# Crystals of space group Cmcm, with computed formation energy and density of states near the Fermi level

The table below lists the formation energy and density of states near the Fermi level of 7 crystals of space group Cmcm, as calculated with PBE in VASP 6.6.1. The column of mean atomic masses was derived from the formulas, not from the calculations.

| crystal | formation energy (eV/atom) | mean atomic mass (u) | DOS within 0.2 eV of the Fermi level (states/eV per atom) |
|---|---|---|---|
| RhRu3 | 0.007 | 101.5 | 1.060 |
| BaCoSO | -1.441 | 61.1 | 0.473 |
| Fe2CoNi | -0.002 | 57.3 | 0.889 |
| SrCoSO | -1.450 | 48.7 | 0.514 |
| SrRuO3 | -1.771 | 47.3 | 0.618 |
| Al2CoNi | -0.611 | 42.9 | 0.670 |
| CaCoSO | -1.401 | 36.8 | 0.579 |

On the whole, a higher formation energy is accompanied by a higher density of states near the Fermi level, though some exceptions occur. An exception to this is found in BaCoSO and SrRuO3. The formation energy of BaCoSO is higher (-1.441 eV/atom against -1.771 eV/atom), yet its density of states near the Fermi level is lower, at 0.473 states/eV per atom compared with 0.618 states/eV per atom.